Each row of the table is one of 10 films with (100) faces. The columns hold surface energy and mean nearest-neighbour distance. These were obtained from calculations with PET-OMat-S in UPET.

<table>
<tr><th>crystal</th><th>crystal structure</th><th>film</th><th>surface energy (J/m²)</th><th>mean nearest-neighbour distance (Å)</th></tr>
<tr><td>LaTi2TaO8(100)</td><td>I-4m2</td><td>7.1 Å</td><td>0.2</td><td>1.878</td></tr>
<tr><td>Ga5SbAs4(100)</td><td>Imm2</td><td>8.2 Å</td><td>0.5</td><td>2.494</td></tr>
<tr><td>SrAgSF(100)</td><td>P4/nmm</td><td>6.1 Å</td><td>0.7</td><td>2.462</td></tr>
<tr><td>SrSi2(100)</td><td>I4_1/amd</td><td>6.6 Å</td><td>0.8</td><td>2.600</td></tr>
<tr><td>HfSiSe(100)</td><td>P4/nmm</td><td>3.6 Å</td><td>1.0</td><td>2.547</td></tr>
<tr><td>Ta2Ga3(100)</td><td>P4/m</td><td>15.8 Å</td><td>1.4</td><td>2.686</td></tr>
<tr><td>TiSi(100)</td><td>Cmmm</td><td>10.9 Å</td><td>1.5</td><td>2.622</td></tr>
<tr><td>RhGe(100)</td><td>Pnma</td><td>11.3 Å</td><td>1.8</td><td>2.472</td></tr>
<tr><td>Hf2SiC(100)</td><td>Pmn2_1</td><td>9.6 Å</td><td>2.1</td><td>2.267</td></tr>
<tr><td>RuB2(100)</td><td>Pmmn</td><td>18.5 Å</td><td>2.4</td><td>1.912</td></tr>
</table>

The surface energy ranges from 0.2 J/m² for LaTi2TaO8(100) to 2.4 J/m² for RuB2(100). Knowing the mean nearest-neighbour distance of a crystal in this table says little about its surface energy. Ga5SbAs4(100) and RhGe(100) have nearly the same mean nearest-neighbour distance, 2.494 Å and 2.472 Å. Their surface energy differs clearly, with 0.5 J/m² for Ga5SbAs4(100) and 1.8 J/m² for RhGe(100).